For 8 crystals of space group R3, volume per atom and lattice parameter c were computed. The method was mBEEF, and the program was VASP 6.6.1. The table shows the results.

| crystal | volume per atom (Å³) | c (Å) |
|---|---|---|
| La2MgHfO6 | 13.02 | 13.864 |
| Lu2MgHfO6 | 12.39 | 14.399 |
| MgSc2HfO6 | 11.64 | 14.264 |
| LiAuIr2O6 | 10.69 | 13.704 |
| LiAgIr2O6 | 10.57 | 13.261 |
| NaLiIr2O6 | 10.23 | 12.910 |
| LiCuIr2O6 | 10.00 | 13.413 |
| MgHfAl2O6 | 9.64 | 13.293 |

Crystals with a larger volume per atom mostly have a larger lattice parameter c as well. LiAgIr2O6 and LiCuIr2O6 break the trend. The volume per atom is larger for LiAgIr2O6 (10.57 Å³) than for LiCuIr2O6 (10.00 Å³). The lattice parameter c is smaller for LiAgIr2O6 (13.261 Å) than for LiCuIr2O6 (13.413 Å).

NaLiIr2O6 and MgHfAl2O6 likewise do not follow the tendency. For NaLiIr2O6, the volume per atom is 10.23 Å³. For MgHfAl2O6, it is 9.64 Å³. The lattice parameter c is 12.910 Å for NaLiIr2O6 and 13.293 Å for MgHfAl2O6. So NaLiIr2O6 has the larger volume per atom, but its lattice parameter c is smaller. The lattice parameter c is largest for Lu2MgHfO6 (14.399 Å) and smallest for NaLiIr2O6 (12.910 Å). Of the crystals in the table, 4 contain iridium. Mean lattice parameter c of this group: 13.322 Å. Mean lattice parameter c of the others: 13.955 Å. Series with one element moving down a group: LiCuIr2O6 13.413 Å, LiAgIr2O6 13.261 Å, LiAuIr2O6 13.704 Å. The lattice parameter c does not change in one direction throughout.